Computed volume per atom and formation energy for crystals of three elements

The table holds 10 crystals of three elements. It lists their volume per atom and formation energy. VASP was used to compute these with PBEsol. The mean atomic mass is not a calculated result. It follows from the formula.

```
crystal            volume per atom (Å³)  formation energy (eV/atom)  mean atomic mass (u)
V3Mn3Pb2 (P-6m2)                  14.84                      0.2462                 91.50
Ag9AuBi2 (Cmmm)                   18.64                      0.0376                132.15
CaMg4Sc (F-43m)                   25.06                     -0.0160                 30.38
Cu7Ag2Pd3 (P-4m2)                 13.11                     -0.0481                 81.65
Nb3Ga2W3 (R32)                    15.91                     -0.0950                121.21
Zn4Bi2O (I4/mmm)                  19.15                     -0.0987                 99.35
Al6CuRh (P-6m2)                   15.21                     -0.2845                 41.04
ZnCd3S4 (Amm2)                    23.32                     -0.6494                 66.36
Cs2SiS4 (C2/m)                    30.80                     -1.0336                 60.31
Ni3WO6 (R3)                        9.89                     -1.2819                 45.59
```

The volume per atom ranges from 9.89 Å³ to 30.80 Å³. The low end is Ni3WO6. The high end is Cs2SiS4. Knowing the mean atomic mass does not help to predict the volume per atom for these crystals.